We calculated the formation energy, mean nearest-neighbour distance and band gap of 6 crystals of space group P4mm with rev-vdW-DF2, using VASP 6.6.1, and collected the results in the table.

```
crystal      formation energy (eV/atom)  mean nearest-neighbour distance (Å)  band gap (eV)
Au2Rh2TeC                        0.6461                               2.3168          0.000
AlBiO3                          -2.3123                               1.9397          1.920
Al3NiCuRu                       -0.5415                               2.5367          0.000
Cd8Te2Se3S3                     -0.4514                               2.7224          0.000
CdSn5O6                         -1.3193                               2.2332          0.225
Zn2Ge3Pb3O8                     -1.1651                               2.1243          0.183
```

Averaged over the 3 crystals that contain oxygen, the band gap is 0.776 eV. The remaining crystals average 0.000 eV. Where the band gap is larger, the formation energy is usually lower.